**Zinc-doped crystals that contain arsenic: substitution energy, distance to the site's neighbours and change in volume per atom**

With UPET, the substitution energy, distance to the site's neighbours and change in volume per atom were computed at the PET-MAD-S 1.6+D3(BJ) level for 9 zinc-doped crystals that contain arsenic, which are collected in the following table.

```
crystal       crystal structure                      defect  substitution energy (eV)  mean distance to neighbours (Å)  change in volume (%)
Al2Ga5As7                   R3m  Zn-doped, cell of 42 atoms                       0.6                           2.4189                −0.222
Al3Ga2SbAs4                 R3m  Zn-doped, cell of 30 atoms                       0.4                           2.5001                −0.458
Ga4AsP3                    Amm2  Zn-doped, cell of 32 atoms                       0.6                           2.3459                −0.176
GaInBiAs                    R3m  Zn-doped, cell of 28 atoms                       0.3                           2.5448                −2.039
Al4Sb3As                  P-43m  Zn-doped, cell of 32 atoms                       0.5                           2.5792                −0.267
GaAlAs2                  Pmn2_1  Zn-doped, cell of 32 atoms                       0.5                           2.4221                −0.281
AlGaIn2As2P2                 Cm  Zn-doped, cell of 32 atoms                       0.2                           2.3758                −1.751
AlInAs2                   P-4m2  Zn-doped, cell of 32 atoms                       0.8                           2.4458                −0.366
GaIn4Sb3As2                  Cm  Zn-doped, cell of 30 atoms                       0.3                           2.5628                −1.827
```

For most crystals in the table, a higher substitution energy is accompanied by a larger change in volume per atom. An exception to this tendency is Zn-doped AlInAs2: its substitution energy is higher than that of Zn-doped Al4Sb3As (0.8 eV against 0.5 eV), yet its change in volume per atom is smaller (−0.366 % against −0.267 %).

The defects are neutral, and their energies are given for atoms exchanged with the pure elements.